Density of states near the Fermi level and surface energy for a set of films that contain carbon

Here we give the density of states near the Fermi level and surface energy of 8 films that contain carbon. The values come from PBE calculations in VASP.

\begin{tabular}{lrrrr}
\hline
crystal & crystal structure & film & DOS within 0.2 eV of the Fermi level (states/eV per atom) & surface energy (J/m²) \\
\hline
TiWCN(11-20) & P3m1 & 7.3 Å & 0.56 & 2.97 \\
TaC(11-20) & WC type & 9.2 Å & 0.55 & 2.49 \\
MoSiC2(11-20) & P3m1 & 4.7 Å & 0.48 & 1.87 \\
V2CN(110) & P4/mmm & 4.1 Å & 1.03 & 1.18 \\
ZrTa2C3(010) & Pmmn & 4.6 Å & 0.35 & 1.68 \\
Hf3NbC4(11-20) & R-3m & 6.5 Å & 0.38 & 3.37 \\
Ti2CN(110) & P4/mmm & 12.9 Å & 0.32 & 1.38 \\
Ta5NbC6(010) & C2/m & 14.3 Å & 0.39 & 3.24 \\
\hline
\end{tabular}

Of all crystals here, Hf3NbC4(11-20) has the highest surface energy. Its value is 3.37 J/m². The lowest surface energy belongs to V2CN(110), with 1.18 J/m². The density of states near the Fermi level does not follow the surface energy in any clear way here.